## Computed change in volume per atom and distance to the site's neighbours across arsenic-doped crystals

Here are calculated values for 10 arsenic-doped crystals, covering change in volume per atom and distance to the site's neighbours, obtained with r2SCAN using the unnamed code.

```
crystal     crystal structure                      defect  change in volume (%)  mean distance to neighbours (Å)
FeTe2                    Pnnm  As-doped, cell of 24 atoms                -1.911                             2.48
HgSe              zinc blende  As-doped, cell of 32 atoms                -0.472                             2.55
Si7Ge4Sn                   Cm  As-doped, cell of 24 atoms                -0.323                             2.51
AlGa2In2P5                 Cm  As-doped, cell of 30 atoms                 0.756                             2.46
ThS2                     Pnma  As-doped, cell of 24 atoms                 0.848                             3.23
Hf8CN4                   R-3m  As-doped, cell of 26 atoms                 4.493                             2.47
MgGeN2                 Pna2_1  As-doped, cell of 32 atoms                 5.113                             2.36
ZnCN2                   I-42d  As-doped, cell of 32 atoms                 5.288                             1.79
CN                       Pnnm  As-doped, cell of 32 atoms                 8.364                             1.81
ZnWO4                    P2/c  As-doped, cell of 24 atoms                24.697                             2.36
```

Looking at the change in volume per atom, the extremes are As-doped ZnWO4 at 24.697 % and As-doped FeTe2 at -1.911 %. There is a general tendency for the distance to the site's neighbours to be smaller where the change in volume per atom is larger, with some exceptions. One pair that goes against the trend is As-doped ThS2 and As-doped FeTe2. The change in volume per atom is 0.848 % for As-doped ThS2 and -1.911 % for As-doped FeTe2, while the distance to the site's neighbours is 3.23 Å and 2.48 Å, so the distance to the site's neighbours of As-doped ThS2 is larger despite its larger change in volume per atom.